For 13 selenium vacancies in crystals that contain sulfur, the maximum shift of a host atom, gap between filled and empty levels and outward shift of the neighbours were computed with PBEsol in the unnamed plane-wave code. The table shows them.

| crystal | crystal structure | defect | max. shift of a host atom (Å) | gap between filled and empty levels (eV) | mean outward shift of neighbours (Å) |
|---|---|---|---|---|---|
| Cd2SeS | P4/mmm | Se vacancy, cell of 31 atoms | 0.08 | 0.00 | 0.032 |
| Pb2SeS | R-3m | Se vacancy, cell of 51 atoms | 0.10 | 0.17 | -0.072 |
| Pt3Se4S2 | C2/m | Se vacancy, cell of 26 atoms | 0.12 | 0.00 | 0.017 |
| MgPb5Se4S2 | P-1 | Se vacancy (next to 6 Pb), cell of 35 atoms | 0.25 | 0.23 | -0.101 |
| Mg2SeS | P-4m2 | Se vacancy, cell of 31 atoms | 0.29 | 1.86 | -0.291 |
| ZrSeS | – | Se vacancy, sheet, cell of 35 atoms | 0.40 | 0.00 | 0.401 |
| Li2In2SeS3 | C2 | Se vacancy, cell of 47 atoms | 0.56 | 2.13 | -0.120 |
| Zn2SeS | R3m | Se vacancy, cell of 27 atoms | 0.61 | 2.08 | -0.311 |
| Cd3SeS2 | Cm | Se vacancy (site 2 of 2), cell of 35 atoms | 0.70 | 1.44 | -0.340 |
| Ga2Se2S | Imm2 | Se vacancy, cell of 44 atoms | 0.71 | 1.29 | -0.121 |
| Zn4TeSe2S | I-42m | Se vacancy, cell of 31 atoms | 0.77 | 1.54 | -0.094 |
| ZnCd5Se3S3 | P3m1 | Se vacancy (site 2 of 3), cell of 47 atoms | 0.82 | 0.82 | -0.480 |
| MgCdSeS | P3m1 | Se vacancy, cell of 35 atoms | 0.89 | 1.56 | -0.318 |

Of the crystals in the table, the Se vacancy in MgCdSeS has the largest maximum shift of a host atom, 0.89 Å, and the Se vacancy in Cd2SeS the smallest maximum shift of a host atom, 0.08 Å. As a tendency, a larger maximum shift of a host atom goes with a smaller outward shift of the neighbours.

The Se vacancy in Zn4TeSe2S and the Se vacancy in Mg2SeS go against this. The maximum shift of a host atom of the Se vacancy in Zn4TeSe2S is larger (0.77 Å against 0.29 Å), but its outward shift of the neighbours is larger (-0.094 Å against -0.291 Å). Split the table by whether the crystals contain zinc: the 3 that do average 0.73 Å in maximum shift of a host atom, the others 0.41 Å.